### The surface energy, work function and density of states near the Fermi level of films with (001) faces

Each of the 10 films with (001) faces in the table has its surface energy, work function and density of states near the Fermi level from a calculation with PBE, run in the unnamed code.

| crystal | crystal structure | film | surface energy (J/m²) | work function (eV) | DOS within 0.2 eV of the Fermi level (states/eV per atom) |
|---|---|---|---|---|---|
| HfC(001) | rock salt | 7.0 Å | 1.750 | 3.905 | 0.16 |
| GaPt(001) | P2_13 | 7.5 Å | 0.961 | 4.655 | 0.32 |
| Pd2SiGe(001) | P2_1 | 16.1 Å | 0.718 | 4.578 | 0.35 |
| NiSi(001) | P2_13 | 11.3 Å | 0.803 | 4.710 | 0.36 |
| Al(001) | fcc | 12.1 Å | 0.955 | 4.208 | 0.42 |
| NiGe(001) | Pnma | 8.8 Å | 1.367 | 4.486 | 0.51 |
| S(001) | Cmmm | 10.3 Å | −0.049 | 5.976 | 0.52 |
| Ta2C(001) | Fd-3m | 8.8 Å | 2.315 | 4.007 | 0.68 |
| TiSiGe(001) | C2/c | 8.7 Å | 1.668 | 3.806 | 0.77 |
| HfNi4As2(001) | P4_2/mnm | 9.4 Å | 1.516 | 4.526 | 0.81 |

- Ta2C(001) has the highest surface energy in the table, 2.315 J/m², and S(001) has the lowest, at −0.049 J/m².
- Crystals with a larger work function mostly have a lower surface energy.
- The tendency does not hold for Ta2C(001) and TiSiGe(001). The work function of Ta2C(001) is larger (4.007 eV against 3.806 eV), but its surface energy is higher (2.315 J/m² against 1.668 J/m²).
- The trend also fails for HfNi4As2(001) relative to Al(001). Although its work function is larger (4.526 eV versus 4.208 eV), HfNi4As2(001) has a surface energy of 1.516 J/m², which is higher than the 0.955 J/m² of Al(001).